# Point defects in crystals that contain chromium: maximum atomic spin moment and maximum gap near the Fermi level

Here, 8 point defects in crystals that contain chromium are listed with their maximum atomic spin moment and maximum gap near the Fermi level. Each value was computed with mBJ in VASP. These calculations start from structures that had already been relaxed with r2SCAN.

\begin{tabular}{lrrrr}
\hline
crystal & crystal structure & defect & max. spin moment of an atom (μB) & max. gap near the Fermi level (eV) \\
\hline
CrSi2 & P6\_222 & Re-doped, cell of 27 atoms & 0.344 & 0.30 \\
LiCrO2 & R-3m & F-doped, cell of 28 atoms & 2.710 & 2.41 \\
NaCrS2 & R-3m & Cr vacancy, cell of 27 atoms & 2.718 & 1.31 \\
KCrO2 & C2/m & H interstitial, cell of 33 atoms & 2.730 & 1.59 \\
ZnCr2O4 & I4\_1/amd & O interstitial, cell of 29 atoms & 2.735 & 3.34 \\
Cr4AlCuSe8 & F-43m & C interstitial, cell of 29 atoms & 2.861 & 0.74 \\
NaCrSe2 & R-3m & Cd-doped, cell of 28 atoms & 3.002 & 1.33 \\
MgCr2O4 & spinel & 25\% Mn & 3.589 & 1.62 \\
\hline
\end{tabular}

The maximum atomic spin moment does not show a clear connection to the maximum gap near the Fermi level here. The O interstitial in ZnCr2O4 has a maximum gap near the Fermi level of 3.34 eV. This is the largest maximum gap near the Fermi level in the table. Re-doped CrSi2 has the smallest maximum gap near the Fermi level, at 0.30 eV.